### Calculated elastic constant C33, minimum optical phonon frequency and volume per atom of crystals that contain selenium

Consider the following 12 crystals that contain selenium. Their elastic constant C33, minimum optical phonon frequency and volume per atom were calculated using UPET 0.3.1 at the PET-OMAD-S level, and the results are given in the table. The mean atomic mass is not a result of the calculations. It follows directly from the chemical formula.

```
crystal,structure,C33 (GPa),min. optical phonon at Γ (cm⁻¹),volume per atom (Å³),mean atomic mass (u)
WSeO6,P4/mmm,457,-234.6,12.915,45
Zn2BeSeS2,P3m1,154,54.8,18.532,47
Zn6Cd2SeS7,P3m1,131,25.3,20.911,58
TaNbCu6Se8,P-42m,75,36.1,21.836,80
Mg2TiGeSe6,R3,82,66.0,22.049,64
ZrZnCu2Se4,I-4,83,56.8,22.476,75
Sr2MgWSe6,I4/m,88,-79.8,24.623,86
CdPb3Se3S,R3m,73,38.7,26.111,125
YTlSe2,R-3m,72,43.5,27.780,113
MgScSe2I,I-4m2,93,35.1,28.846,71
Cd3Te2Se,P3m1,70,27.1,32.144,112
MgPbTeSe,P3m1,47,15.5,34.447,110
```

The highest elastic constant C33 in the table belongs to WSeO6, at 457 GPa, and the lowest to MgPbTeSe, at 47 GPa. The elastic constant C33 and the mean atomic mass broadly move in opposite directions: the crystals with a higher elastic constant C33 are, for the most part, those with a lower mean atomic mass. Compare CdPb3Se3S with MgPbTeSe: CdPb3Se3S has the higher elastic constant C33, 73 GPa as against 47 GPa, and yet its mean atomic mass (125 u) is higher than that of MgPbTeSe (110 u). Look first at the sign of each phonon frequency in the table. A minus sign marks an imaginary frequency, and one such frequency is enough to show that the structure is not stable in this form.